Band gap and volume per atom of crystals of space group R3m

Calculations with LAK, performed in VASP, provide the band gap and volume per atom of the 11 crystals of space group R3m gathered in the following table. The mean atomic mass listed in the table follows from the formula alone and was not computed.

```
crystal,band gap (eV),volume per atom (Å³),mean atomic mass (u)
VWCS,0.000,12.808,69.71
InAlN2,1.486,13.250,42.45
GaBAs2,0.686,18.865,57.59
HgRuP2,0.000,21.852,90.90
AlCuTe2,0.000,28.978,86.43
HfGe2Sn,0.332,30.363,110.61
In2SbP,0.000,31.845,95.59
AlGa2InSb4,0.000,32.443,96.04
AlGa3In3Sb7,0.000,33.661,102.35
ZnCdTe2,1.193,33.677,108.25
InAlSb2,0.678,33.986,96.33
```

A higher mean atomic mass generally goes along with a larger volume per atom in this set. An example of an exception is provided by HfGe2Sn and InAlSb2. The mean atomic mass is higher for HfGe2Sn (110.61 u) than for InAlSb2 (96.33 u), but the volume per atom is smaller for HfGe2Sn, at 30.363 Å³ against 33.986 Å³.

It should be kept in mind that such calculations say nothing about whether every one of these crystals can be synthesised. Some are known only on paper.